### Computed lattice parameter a, basal-plane product of resistivity and mean free path and Drude plasma energy for crystals of space group P4/nmm that contain silver

Using the unnamed code at the r2SCAN level, we obtained the lattice parameter a, basal-plane product of resistivity and mean free path and Drude plasma energy of 7 crystals of space group P4/nmm that contain silver, as listed below. The column of mean atomic masses follows from the composition alone and required no calculation.

| crystal | a (Å) | mean atomic mass (u) | basal-plane product of resistivity and mean free path (×10⁻¹⁶ Ω m²) | Drude plasma energy (eV) |
|---|---|---|---|---|
| AlAgSi | 3.95 | 54.31 | 16.4 | 4.5 |
| ZrAg | 3.48 | 99.55 | 12.2 | 4.5 |
| LiAg | 3.32 | 57.41 | 11.1 | 6.4 |
| AgMo | 3.25 | 101.91 | 8.8 | 5.5 |
| AgPd | 2.83 | 107.15 | 8.7 | 6.3 |
| Cu2Ag | 3.62 | 78.32 | 8.7 | 8.2 |
| AgPt | 2.79 | 151.48 | 7.3 | 6.1 |

Crystals with a higher mean atomic mass tend to have a smaller basal-plane product of resistivity and mean free path. One departure from this trend involves AgMo and Cu2Ag: although the mean atomic mass of AgMo is higher (101.91 u versus 78.32 u), its basal-plane product of resistivity and mean free path, 8.8 ×10⁻¹⁶ Ω m², is larger than that of Cu2Ag, 8.7 ×10⁻¹⁶ Ω m². At 16.4 ×10⁻¹⁶ Ω m², the basal-plane product of resistivity and mean free path of AlAgSi is the largest in the table. That of AgPt, 7.3 ×10⁻¹⁶ Ω m², is the smallest.